**Calculated values: density, formation energy and mean nearest-neighbour distance of crystals that contain tellurium**

Calculations with LDA, performed in CP2K 2026.2, provide the density, formation energy and mean nearest-neighbour distance of the 12 crystals that contain tellurium shown below. It remains open, from calculations like these, whether each crystal can be made. Some of them exist only on paper.

| crystal | structure | density (g/cm³) | formation energy (eV/atom) | mean nearest-neighbour distance (Å) |
|---|---|---|---|---|
| Bi5SbTe6 | P3m1 | 8.2 | -0.1590 | 3.066 |
| InGeSbTe4 | R3m | 6.8 | -0.1610 | 2.936 |
| PbBi2Te4 | R3m | 8.2 | -0.2337 | 3.060 |
| BiSbTeSe2 | Cm | 7.2 | -0.2477 | 2.907 |
| GaInTeSe | Pbcm | 6.3 | -0.3622 | 2.687 |
| ScGe2SbTe5 | P3m1 | 6.3 | -0.4118 | 2.887 |
| ScInGe2Te5 | P-3m1 | 6.3 | -0.4495 | 2.833 |
| Al2TeSe2 | R3m | 5.0 | -0.6465 | 2.580 |
| Zn6Te2SeS3 | Pmm2 | 5.2 | -0.6773 | 2.390 |
| Sc2Sb2Te3Se3 | R3m | 6.0 | -0.8641 | 2.804 |
| ZrSiTe | P4/nmm | 6.7 | -0.8871 | 2.761 |
| Sc2GeTe3Se | Imm2 | 5.7 | -0.9292 | 2.721 |

Among these crystals, Bi5SbTe6 shows the highest formation energy (-0.1590 eV/atom), while Sc2GeTe3Se shows the lowest (-0.9292 eV/atom). In most cases, a crystal with a higher formation energy than another also has the larger mean nearest-neighbour distance of the two.

Against this tendency, the mean nearest-neighbour distance of GaInTeSe is smaller than that of Sc2Sb2Te3Se3, 2.687 Å as opposed to 2.804 Å, even though GaInTeSe has the higher formation energy of the two (-0.3622 eV/atom as opposed to -0.8641 eV/atom). Similarly, Al2TeSe2 has a higher formation energy than ZrSiTe (-0.6465 eV/atom and -0.8871 eV/atom, respectively), whereas its mean nearest-neighbour distance is smaller, at 2.580 Å against 2.761 Å for ZrSiTe. A mean formation energy of -0.2135 eV/atom is found for the 3 crystals that contain bismuth, against -0.5987 eV/atom for all others in the table.